### Density and volume per atom of crystals of space group P2/m

Below you will find 15 crystals of space group P2/m with their density and volume per atom, all of them computed with PET-OMat-S in UPET.

```
crystal	density (g/cm³)	volume per atom (Å³)
Hf2VC3	10.8	11.4
HfTiN2	9.8	10.7
Cu5Ag3	9.4	14.2
Co3Ni	9.1	10.8
Ru3WO8	7.7	11.0
ZrHfAl2N4	7.5	10.5
AlNiCu2	7.3	12.0
TiTaNi2Si4	6.9	13.7
SiSn3O8	6.2	11.4
Sc2GaInN4	6.0	11.5
TiTaV2O8	5.8	11.0
NaScZn4N4	5.4	11.8
Li2CoGeO4	4.8	9.1
Mg2ZnCd3S6	4.5	19.9
Ti3SiO8	4.1	10.0
```

The volume per atom ranges from 9.1 Å³ for Li2CoGeO4 to 19.9 Å³ for Mg2ZnCd3S6. The volume per atom does not follow the density in any obvious pattern here. To get the density, divide the mean atomic mass by the volume per atom. If the mass is in u and the volume in Å³, a factor of 1.6605 converts the result to g/cm³. Calculations of this kind don't show whether all of these crystals can be made, and some of them exist only on paper.